### Table of density, volume per atom and minimum direct gap for crystals that contain tin

For 7 crystals that contain tin we computed the density, volume per atom and minimum direct gap with TPSS in VASP, and the results are collected in the table. The mean atomic mass in the table is not a result of the calculations but follows directly from the formula.

| crystal | structure | mean atomic mass (u) | density (g/cm³) | volume per atom (Å³) | minimum direct gap (eV) |
|---|---|---|---|---|---|
| Si2GeSnO8 | Imm2 | 31.29 | 5.5 | 9.425 | 2.7 |
| Si3Sn | R3m | 50.74 | 3.5 | 23.801 | 0.4 |
| Li2SnN2 | P-3m1 | 32.12 | 5.2 | 10.189 | 2.2 |
| MgSnAsP | I2_12_12_1 | 62.23 | 3.9 | 26.765 | 1.0 |
| CaGaSnH | P3m1 | 57.38 | 4.7 | 20.253 | 0.9 |
| SnSiO4 | Imm2 | 35.13 | 2.7 | 21.609 | 3.0 |
| Na2SnCl6 | Fm-3m | 41.93 | 2.5 | 27.890 | 2.6 |

Among these crystals, Si2GeSnO8 has the smallest volume per atom, 9.425 Å³, while Na2SnCl6 has the largest volume per atom, 27.890 Å³. The density and the volume per atom broadly run against each other here. Where the density is higher, the volume per atom is mostly smaller. The tendency does not hold for MgSnAsP and SnSiO4. The density of MgSnAsP is higher, 3.9 g/cm³ compared with 2.7 g/cm³, but its volume per atom, 26.765 Å³, is larger than that of SnSiO4, 21.609 Å³. MgSnAsP wins on density because its atoms are heavier on average, at 62.23 u compared with 35.13 u for SnSiO4. The larger volume per atom of MgSnAsP does not make up for that difference.

A word of caution: whether each of these crystals can be made is not something these calculations show. Some exist only on paper.